In this exercise we work with 13 arsenic-doped crystals that contain selenium, whose distance to the site's neighbours and maximum gap near the Fermi level were computed at the rev-vdW-DF2 level in VASP 6.6.1.

```
crystal	crystal structure	defect	mean distance to neighbours (Å)	max. gap near the Fermi level (eV)
WMo3Te5Se3	P3m1	As-doped, cell of 36 atoms	2.57	0.51
Mo2TeSeS2	P3m1	As-doped, cell of 24 atoms	2.56	0.21
MoSeS	P-3m1	As-doped, cell of 36 atoms	2.54	0.37
WMo3Se3S5	Pm	As-doped, cell of 24 atoms	2.55	0.64
Mo4Se7S	R3m	As-doped, cell of 24 atoms	2.54	0.49
WMoTeSe3	P3m1	As-doped, cell of 24 atoms	2.57	0.68
Ga2SeS	R3m	As-doped, cell of 32 atoms	2.42	0.67
SnSb2Te2Se2	R3m	As-doped, cell of 28 atoms	2.80	0.28
SiSe2	Ibam	As-doped, cell of 36 atoms	2.37	0.76
WMoTe2SeS	P3m1	As-doped, cell of 24 atoms	2.53	0.20
WMoSeS3	R3m	As-doped, −1.5% biaxial strain in the (0001) plane, cell of 24 atoms	2.57	0.82
WMoTe2Se2	P-6m2	As-doped, cell of 24 atoms	2.56	0.40
WSeS	P-3m1	As-doped, cell of 24 atoms	2.56	0.68
```

Reading down the column, As-doped SnSb2Te2Se2 has the largest distance to the site's neighbours, 2.80 Å, and As-doped SiSe2 the smallest, 2.37 Å. Within this table, maximum gap near the Fermi level and distance to the site's neighbours show no clear relation. Among the crystals, 6 contain tellurium. Their mean distance to the site's neighbours is 2.60 Å, while that of the others is 2.51 Å.